This screening covers 16 crystals of space group Fm-3m that contain oxygen. For each crystal, the formation energy, net spin moment per atom and lattice parameter a were computed at the r2SCAN level using the unnamed plane-wave code.

\begin{tabular}{lrrr}
\hline
crystal & formation energy (eV/atom) & net moment per atom (μB) & a (Å) \\
\hline
MnPt6O8 & 0.00 & 0.2 & 9.021 \\
MnZn6O8 & -1.64 & 0.2 & 8.481 \\
KCa2OsO6 & -1.75 & 0.1 & 8.390 \\
MnNi6O8 & -1.29 & 1.0 & 8.340 \\
Ba2TlRuO6 & -1.91 & 0.3 & 8.339 \\
Ba2FeBiO6 & -2.08 & 0.3 & 8.286 \\
Ba2NaOsO6 & -2.21 & 0.1 & 8.278 \\
Ba2NaRuO6 & -2.03 & 0.1 & 8.248 \\
Ba2ZrRuO6 & -2.83 & 0.2 & 8.195 \\
Ba2NbFeO6 & -2.85 & 0.5 & 8.116 \\
Ba2GaOsO6 & -2.25 & 0.3 & 8.002 \\
Sr2ScRuO6 & -2.76 & 0.3 & 7.987 \\
Ba2AlOsO6 & -2.54 & 0.3 & 7.914 \\
Ca2ScRuO6 & -2.65 & 0.3 & 7.890 \\
La2AlFeO6 & -3.15 & 0.5 & 7.706 \\
Ba2RuBO6 & -1.78 & 0.3 & 7.700 \\
\hline
\end{tabular}

Of all crystals listed, MnPt6O8 has the largest lattice parameter a (9.021 Å). Ba2RuBO6 has the smallest lattice parameter a (7.700 Å). There is a tendency for lattice parameter a and formation energy to move in the same direction. Crystals with a larger lattice parameter a mostly show a higher formation energy. Ba2ZrRuO6 and Ba2RuBO6 run against this trend. Ba2ZrRuO6 has the larger lattice parameter a (8.195 Å against 7.700 Å). Yet its formation energy is lower, at -2.83 eV/atom against -1.78 eV/atom.